### Computed formation energy and density of states near the Fermi level of selected crystals that contain nickel

For 14 crystals that contain nickel, the table reports the formation energy and density of states near the Fermi level, computed at the optB88-vdW level in SIESTA 5.4.2.

```
crystal     structure  formation energy (eV/atom)  DOS within 0.2 eV of the Fermi level (states/eV per atom)
NiW3       Cu3Au type                       0.176                                                       0.79
Co2NiRu        P4/mmm                       0.137                                                       1.46
CoNiRu2            Cm                       0.133                                                       1.37
Ni3Au3Sn2        Pmm2                       0.105                                                       0.62
MnCo2Ni        P4/mmm                       0.012                                                       1.61
CoNiPt2            Cm                      -0.055                                                       1.24
ZrNi2GeN4          Cm                      -0.149                                                       0.43
AlNiIrRu          R3m                      -0.149                                                       1.19
Ni2PdSn       Heusler                      -0.152                                                       0.63
ZnFeNi2          Pmmm                      -0.169                                                       0.68
NiSi             Pnma                      -0.425                                                       0.30
NiPtSi2        Pmn2_1                      -0.481                                                       0.30
Ga2NiSnO6       P-6m2                      -1.397                                                       0.13
In2NiSnO6       P-6m2                      -1.448                                                       0.14
```

Within the table, the formation energy is highest for NiW3, at 0.176 eV/atom, and lowest for In2NiSnO6, at -1.448 eV/atom. Across the table, the formation energy mostly rises with the density of states near the Fermi level, though not in every case.

One case that departs from this is MnCo2Ni, whose density of states near the Fermi level of 1.61 states/eV per atom exceeds the 0.79 states/eV per atom of NiW3, while its formation energy of 0.012 eV/atom is lower than the 0.176 eV/atom of NiW3. A second departure from the tendency appears in the comparison of AlNiIrRu with Ni3Au3Sn2. Here AlNiIrRu has the higher density of states near the Fermi level (1.19 states/eV per atom versus 0.62 states/eV per atom), whereas its formation energy, -0.149 eV/atom, is lower than the 0.105 eV/atom computed for Ni3Au3Sn2. Separating the 4 crystals that contain tin from the others gives mean values of the formation energy of -0.723 eV/atom and -0.097 eV/atom, respectively.